This table lists the volume per atom, density and formation energy of 10 crystals that contain germanium. All values were calculated with PBE in VASP 6.6.1.

```
crystal             volume per atom (Å³)  density (g/cm³)  formation energy (eV/atom)
MgSi2GeO6 (R3)                    13.121             3.15                       −2.29
Si2Ge3Sn2C (Fmm2)                 21.788             4.99                        0.26
Zr2SiGeO8 (Cmmm)                  10.996             5.17                       −2.64
ZrTi3Si2Ge2 (Pmm2)                16.445             5.51                       −0.48
YTaSiGeO8 (I-4m2)                 11.771             5.86                       −2.66
GeSn2C (P3m1)                     22.718             5.88                        0.64
ZnGeO3 (R32)                      10.248             6.03                       −1.49
HfTiGe2 (Pmmn)                    17.625             8.75                       −0.46
Zr2Pt2SiGe (R3m)                  19.538             9.54                       −1.02
Ta2SiGe (Pmmm)                    16.442            11.68                       −0.13
```

The largest volume per atom here is that of GeSn2C, 22.718 Å³, and the smallest is that of ZnGeO3, 10.248 Å³. Across the table, a larger volume per atom tends to go with a higher formation energy. Zr2Pt2SiGe and Ta2SiGe go against this tendency. Zr2Pt2SiGe has the larger volume per atom of the two (19.538 Å³ against 16.442 Å³), yet its formation energy (−1.02 eV/atom) is lower than that of Ta2SiGe (−0.13 eV/atom). On average, the volume per atom is 11.534 Å³ for the 4 crystals that contain oxygen, and 19.093 Å³ for the rest.

Volumes calculated with PBE tend to be a little larger than measured, which makes the densities slightly too low.